### Volume per atom, density and formation energy across crystals of space group P2/m

The table below lists volume per atom, density and formation energy for 14 crystals of space group P2/m. All values are calculated, using r2SCAN+rVV10 in VASP.

```
crystal     volume per atom (Å³)  density (g/cm³)  formation energy (eV/atom)
TiSnS4                     21.37             3.82                      -1.011
HfPt2SnS8                  20.85             6.26                      -0.834
TaPtS4                     20.02             6.97                      -0.761
HfPt2SnSe8                 23.82             7.66                      -0.681
NbPtSe4                    22.68             7.37                      -0.571
PtSnS4                     20.91             5.85                      -0.564
InCu7O4                    13.94             6.19                      -0.514
PtSnSe4                    23.83             7.31                      -0.459
HfPt2SnTe8                 29.03             8.14                      -0.434
TaSnTe4                    30.98             7.24                      -0.271
PtWSe4                     21.91             8.78                      -0.257
PtWTe4                     26.39             9.32                      -0.058
ReSnTe4                    28.20             8.00                       0.005
CaGa2C2                    14.54             4.65                       0.403
```

Of all these crystals, TaSnTe4 has the largest volume per atom and InCu7O4 the smallest. The values are 30.98 Å³ and 13.94 Å³. If you sort by volume per atom, the density mostly rises along with it. A larger volume per atom tends to mean a higher density.

The trend breaks for TaSnTe4 and PtWSe4. Their volumes per atom are 30.98 Å³ and 21.91 Å³, their densities 7.24 g/cm³ and 8.78 g/cm³. So TaSnTe4 has the larger volume per atom but a lower density. For reference: density equals mean atomic mass over volume per atom. Take mass in u and volume in Å³, then multiply by 1.6605 for g/cm³. Of these crystals, 4 contain tellurium. Their mean volume per atom is 28.65 Å³, against 20.39 Å³ for the rest.